Below are calculated values of bulk moduli for 18 crystals of space group P6_3/mmc. The calculations used LDA in the unnamed code. The mean atomic mass is given for reference. It follows from the formula alone.

| crystal | mean atomic mass (u) | bulk modulus (GPa) |
|---|---|---|
| VIr3 | 156.9 | 373 |
| TaRu3 | 121.0 | 319 |
| TaCo3 | 89.4 | 296 |
| HfC | 95.3 | 260 |
| Ni | 58.7 | 252 |
| Ta2GaC | 110.9 | 222 |
| AlCr2C | 35.7 | 213 |
| Nb2GaC | 66.9 | 201 |
| Ta2InC | 122.2 | 201 |
| Ti2AlN | 34.2 | 174 |
| TiS | 40.0 | 162 |
| Ti2InN | 56.1 | 154 |
| Ag | 107.9 | 139 |
| PdTe | 117.0 | 126 |
| Sc2AlC | 32.2 | 96 |
| CuIn | 89.2 | 95 |
| LaF | 79.0 | 81 |
| Yb | 173.1 | 24 |

In this set, the bulk modulus does not follow the mean atomic mass in any clear way.